The density and volume per atom of 9 crystals of three elements were obtained from PET-OMat-S calculations performed with UPET 0.3.1 and are collected in the table. The column for the mean atomic mass is given by the formula and does not depend on the calculations.

| crystal | structure | density (g/cm³) | volume per atom (Å³) | mean atomic mass (u) |
|---|---|---|---|---|
| CoAuSn2 | Pmma | 10.12 | 20.247 | 123.33 |
| Al2BiSb | Pm | 5.02 | 31.823 | 96.18 |
| In2TeC | R3m | 5.98 | 25.620 | 92.31 |
| TaNiSi2 | I4/mmm | 9.01 | 13.633 | 73.95 |
| Cd3SnS4 | Cmmm | 5.55 | 21.834 | 73.02 |
| Al2CoRh | P4/mmm | 7.12 | 12.587 | 53.95 |
| YGa2N3 | P3m1 | 5.38 | 13.916 | 45.06 |
| TiNbO4 | Cm | 4.33 | 13.089 | 34.13 |
| YSc3O6 | R3 | 4.22 | 12.576 | 31.98 |

A larger volume per atom is, in most cases, accompanied by a higher mean atomic mass. A departure from this tendency is seen for In2TeC and CoAuSn2. Although the volume per atom of In2TeC (25.620 Å³) is larger than that of CoAuSn2 (20.247 Å³), its mean atomic mass is lower, at 92.31 u against 123.33 u.